The table lists change in volume per atom, gap between filled and empty levels and substitution energy for 8 point defects in crystals that contain oxygen. We compute every value with r2SCAN, running VASP 6.6.1.

```
crystal,crystal structure,defect,change in volume (%),gap between filled and empty levels (eV),substitution energy (eV)
ZnN2O6,Pa-3,"Si-doped, cell of 36 atoms",4.095,0.0,-4.4
NbAlO4,C2/m,"Ta-doped, cell of 36 atoms",0.046,4.1,-0.5
BiSbO4,Cmmm,"F-doped, cell of 24 atoms",2.016,0.0,-0.3
YAlO3,Imma,"La-doped, cell of 40 atoms",1.062,4.8,0.2
LaCuSO,P4/nmm,"Cl-doped, cell of 32 atoms",4.197,0.0,0.9
Zn4GeSnO8,F-43m,"Cd-doped, cell of 28 atoms",2.603,1.4,1.1
MgHfIn2O6,P-3m1,"Bi-doped, cell of 40 atoms",2.956,0.0,3.2
KAlSiO4,P31c,"Ge-doped, cell of 42 atoms",1.107,5.0,4.0
```

- If we compare any two crystals, the one with the larger gap between filled and empty levels most often has the smaller change in volume per atom.
- Ge-doped KAlSiO4 breaks this: its gap between filled and empty levels is 5.0 eV against 4.1 eV for Ta-doped NbAlO4, so it has the larger gap between filled and empty levels, yet its change in volume per atom of 1.107 % is larger than the 0.046 % of Ta-doped NbAlO4.
- Among these crystals, 3 contain aluminium. Their gap between filled and empty levels averages 4.6 eV, compared with 0.3 eV for the others.

The defect energies we give are for neutral defects, with atoms exchanged with the pure elements.